# Calculated lattice parameter a and elastic constant C12 of crystals of space group P3m1

Here we look at 8 crystals of space group P3m1. Their lattice parameter a and elastic constant C12, as listed below, are results of calculations with PBE+D3, performed in SIESTA 5.4.2. We should point out that the mean atomic mass is simply obtained from the formula and was not calculated.

\begin{tabular}{lrrr}
\hline
crystal & a (Å) & C12 (GPa) & mean atomic mass (u) \\
\hline
Zn2TeSe & 4.20 & 39 & 84.3 \\
AlGaSbP & 4.12 & 41 & 62.4 \\
Cd2HgTe3 & 4.66 & 31 & 134.7 \\
AlGaSbAs & 4.21 & 39 & 73.3 \\
Ca2AsCl & 4.35 & 21 & 47.6 \\
Zn3CdSe4 & 4.10 & 52 & 78.1 \\
ZnCdSeS & 4.02 & 51 & 72.2 \\
Zn3CdO4 & 3.34 & 87 & 46.6 \\
\hline
\end{tabular}

In most cases, a crystal whose lattice parameter a is larger has an elastic constant C12 that is lower. The tendency does not hold for every pair. Compare Cd2HgTe3 and Ca2AsCl: Cd2HgTe3 has the larger lattice parameter a (4.66 Å against 4.35 Å), while its elastic constant C12 is higher (31 GPa against 21 GPa). It is useful to divide the table into two groups. For the 4 crystals that contain zinc, the mean elastic constant C12 is 57 GPa. For the other crystals it is 33 GPa.